## Films with (11-20) faces that contain sulfur, maximum atomic spin moment and mean nearest-neighbour distance

The 8 films with (11-20) faces that contain sulfur in the table are listed with their maximum atomic spin moment and mean nearest-neighbour distance. These were obtained from calculations with PBE in VASP.

| crystal | crystal structure | film | max. spin moment of an atom (μB) | mean nearest-neighbour distance (Å) |
|---|---|---|---|---|
| GdAgS2(11-20) | R3m | 4.4 Å | 6.8 | 2.495 |
| LiDyS2(11-20) | R-3m | 3.9 Å | 4.8 | 2.421 |
| Mn2TeS(11-20) | R3m | 6.3 Å | 4.3 | 2.441 |
| MnCdS2(11-20) | R3m | 8.2 Å | 4.3 | 2.401 |
| MnCoS2(11-20) | R-3m | 5.3 Å | 3.8 | 2.273 |
| CrAuS2(11-20) | R-3m | 7.1 Å | 3.0 | 2.311 |
| NaNdS2(11-20) | R-3m | 4.1 Å | 2.9 | 2.659 |
| Ti5Se2S3(11-20) | – | 8 Å, Se at the surface | 0.9 | 2.463 |

The maximum atomic spin moment ranges from 0.9 μB for Ti5Se2S3(11-20) to 6.8 μB for GdAgS2(11-20). Between the mean nearest-neighbour distance and the maximum atomic spin moment there is no clear relation in this data.